## Calculated volume per atom and density: crystals that contain oxygen

The table lists volume per atom and density for 7 crystals that contain oxygen. All values were calculated with SevenNet-l3i5 in SevenNet.

| crystal | structure | volume per atom (Å³) | density (g/cm³) |
|---|---|---|---|
| NaScTi2O6 | I-42m | 10.9 | 4.0 |
| ZrHf3O8 | P-43m | 11.2 | 9.3 |
| NbVO4 | I4_1md | 11.7 | 4.9 |
| Ti2GeSnO6 | Fm-3m | 12.0 | 5.3 |
| BaTi2PbO6 | I4mm | 14.4 | 6.2 |
| La2LuYO6 | Pm | 14.9 | 7.1 |
| ZrSiSn2O8 | Cm | 27.3 | 2.5 |

- The density ranges from 2.5 g/cm³ for ZrSiSn2O8 to 9.3 g/cm³ for ZrHf3O8.
- Sorting the table by the density does not bring the volumes per atom into any clear order.
- Density is the mean atomic mass divided by the volume per atom. With the mass in u and the volume in Å³, the quotient is multiplied by 1.6605 to give g/cm³.